Below are 15 crystals that contain indium. For each one, the table shows the volume per atom, density and band gap that come out of our LAK calculations in VASP 6.6.1.

| crystal | volume per atom (Å³) | density (g/cm³) | band gap (eV) |
|---|---|---|---|
| LiInO2 (R-3m) | 11.172 | 5.71 | 3.14 |
| LiInS2 (R-3m) | 19.397 | 3.98 | 2.50 |
| Ga4InN5 (I-4m2) | 12.589 | 6.12 | 1.55 |
| AlGaInN3 (P3m1) | 12.769 | 5.50 | 1.42 |
| AlIn3N4 (R-3m) | 11.801 | 7.52 | 1.42 |
| Ga2InB2P5 (I-4m2) | 17.994 | 3.98 | 1.11 |
| AlGaIn2N4 (P3m1) | 13.621 | 5.83 | 1.07 |
| InBP2 (P-4m2) | 18.372 | 4.24 | 0.91 |
| In2BP3 (I-4m2) | 21.136 | 4.37 | 0.86 |
| LiInSi (half-Heusler) | 20.851 | 3.98 | 0.83 |
| InN (rock salt) | 13.039 | 8.20 | 0.53 |
| In3Pd8Sb (P-6m2) | 18.141 | 10.05 | 0.00 |
| In2O (Pn-3m) | 22.243 | 6.11 | 0.00 |
| TiInF4 (P-43m) | 22.071 | 2.99 | 0.00 |
| Sc3InB (Pm-3m) | 21.209 | 4.08 | 0.00 |

If we scan the volume per atom column, In2O comes out on top and LiInO2 ends up at the bottom. The table shows a clear tendency. Crystals whose volume per atom is larger mostly have a band gap that is smaller. Take LiInS2 and InN. The volume per atom of LiInS2 is larger, 19.397 Å³ against 13.039 Å³, but its band gap, 2.50 eV, is larger than that of InN, 0.53 eV. In2BP3 and In3Pd8Sb break the pattern too: In2BP3 has the larger volume per atom (21.136 Å³ against 18.141 Å³), yet its band gap is larger, 0.86 eV against 0.00 eV. Among these crystals, 5 contain nitrogen. Their volume per atom averages 12.764 Å³, compared with 19.259 Å³ for the others.